Table of effective electron mass and mean nearest-neighbour distance for crystals that contain tin

Here are 10 crystals that contain tin with their effective electron mass and mean nearest-neighbour distance, calculated with LDA using Quantum ESPRESSO 7.5.

```
crystal,electron mass (mₑ),mean nearest-neighbour distance (Å)
MgSnO3 (R-3),0.30,2.02
K2SnBi2S6 (P-31m),0.74,2.72
Ge2SnO6 (C222),0.39,1.75
SnPbO3 (cubic perovskite),0.26,2.19
Sn3N4 (I-43d),0.08,2.04
K2SnAs2S6 (P-3),0.50,2.44
SrCaSn2O6 (P4/mmm),0.23,2.17
MgTiSnO5 (Cmc2_1),1.32,1.93
VCoSn (half-Heusler),0.38,2.46
CaSnO2 (P4mm),0.35,2.17
```

I can't see any clear relation between the mean nearest-neighbour distance and the effective electron mass in this table. K2SnBi2S6 has the largest mean nearest-neighbour distance in the table, at 2.72 Å, and Ge2SnO6 the smallest, at 1.75 Å.